# Films with (0001) faces, calculated band gap, ionisation energy and mean nearest-neighbour distance

This table covers 9 films with (0001) faces. Listed are band gap, ionisation energy and mean nearest-neighbour distance, calculated at the LDA level with Quantum ESPRESSO 7.5.

| crystal | crystal structure | film | band gap (eV) | ionisation energy (eV) | mean nearest-neighbour distance (Å) |
|---|---|---|---|---|---|
| K3P(0001) | P6_3/mmc | 9.7 Å | 0.3 | 2.288 | 3.22 |
| Al3InO6(0001) | – | 9 Å, In at the surface | 2.0 | 4.779 | 1.82 |
| Te(0001) | P3_121 | 6.0 Å | 0.5 | 5.516 | 3.01 |
| Si3N4(0001) | P6_3/m | 4.3 Å | 1.3 | 6.055 | 1.66 |
| Ge3N4(0001) | P6_3/m | 7.7 Å | 0.9 | 6.209 | 1.78 |
| CdSnO3(0001) | R-3 | 14.8 Å | 1.5 | 6.686 | 2.07 |
| Al2O3(0001) | – | 9 Å, Al at the surface | 4.8 | 6.777 | 1.78 |
| In2O3(0001) | R-3c | 7.2 Å | 1.6 | 6.882 | 2.04 |
| LiNbO3(0001) | R-3 | 4.6 Å | 4.1 | 6.940 | 1.89 |

At the top of the band gap range is Al2O3(0001) with 4.8 eV. At the bottom is K3P(0001) with 0.3 eV. The table shows a tendency for ionisation energy to be higher where band gap is larger. Al3InO6(0001) and Ge3N4(0001) run against this tendency. Al3InO6(0001) has the larger band gap, 2.0 eV against 0.9 eV, yet its ionisation energy is lower: 4.779 eV against 6.209 eV. The 5 entries that contain oxygen have an average band gap of 2.8 eV, compared with 0.8 eV for all other entries.